**Band gaps of crystals of space group P-43m**

For 10 crystals of space group P-43m, the table gives the band gaps as obtained from LDA (VWN) calculations carried out with FLEUR. The geometries entering these calculations come from an earlier relaxation with PBE. Unlike the other columns, the mean atomic mass needs no calculation. It is fixed by the formula alone.

| crystal | mean atomic mass (u) | band gap (eV) |
|---|---|---|
| BaNaIn3P4 | 69.9 | 0.0 |
| BaNaGa3P4 | 54.8 | 0.0 |
| Ga3InSb4 | 101.4 | 0.0 |
| AlBi3N4 | 88.7 | 0.0 |
| Al3GaSb4 | 79.7 | 0.3 |
| Y3AlN4 | 43.7 | 0.6 |
| Si3C5 | 18.0 | 1.3 |
| Na7LiO4 | 19.3 | 2.0 |
| Na5Li3O4 | 16.6 | 2.6 |
| NaLi7O4 | 11.3 | 4.4 |

If the crystals are compared in pairs, the one with the higher mean atomic mass mostly has the smaller band gap. An exception is found in Al3GaSb4 and BaNaGa3P4, where the crystal with the higher mean atomic mass, Al3GaSb4 (79.7 u against 54.8 u), has the larger band gap, 0.3 eV against 0.0 eV. If we separate the 3 crystals that contain oxygen from the others, their mean band gap is 3.0 eV against 0.3 eV.